## Table of substitution energy, distance to the site's neighbours and density of states near the Fermi level for lead-doped crystals

The unnamed code was used with r2SCAN to calculate the substitution energy, distance to the site's neighbours and density of states near the Fermi level of the 9 lead-doped crystals tabulated below.

```
crystal	crystal structure	defect	substitution energy (eV)	mean distance to neighbours (Å)	DOS within 0.4 eV of the Fermi level (states/eV per atom)
Si2GeSn	P-6m2	Pb-doped, cell of 32 atoms	0.62	2.63	0.1
GaPt5P	P4/mmm	Pb-doped, cell of 28 atoms	1.75	2.89	0.2
NbSiAs	P4/nmm	Pb-doped, cell of 24 atoms	1.92	2.93	0.2
Al3Ni2	P-3m1	Pb-doped, cell of 30 atoms	1.81	2.79	0.3
Ta2Si	I4/mcm	Pb-doped, cell of 24 atoms	3.94	3.07	0.5
NbWMo	P3m1	Pb-doped, cell of 27 atoms	2.73	2.85	0.5
MgSc	CsCl type	Pb-doped, cell of 32 atoms	-1.32	3.14	1.0
Sc6In2O	Fm-3m	Pb-doped, cell of 36 atoms	0.19	3.19	1.0
Ti3In	P6_3/mmc	Pb-doped, cell of 24 atoms	0.20	2.97	1.1
```

Of the crystals listed, Pb-doped Si2GeSn has the smallest distance to the site's neighbours (2.63 Å) and Pb-doped Sc6In2O the largest (3.19 Å). As a rule, though not without exception, a higher density of states near the Fermi level is accompanied by a larger distance to the site's neighbours in this set. The trend does not hold for Pb-doped NbWMo and Pb-doped NbSiAs. Although Pb-doped NbWMo has the higher density of states near the Fermi level of the two (0.5 states/eV per atom versus 0.2 states/eV per atom), its distance to the site's neighbours of 2.85 Å is smaller than that of Pb-doped NbSiAs (2.93 Å). All defects are neutral, and their energies refer to atoms exchanged with the pure elements.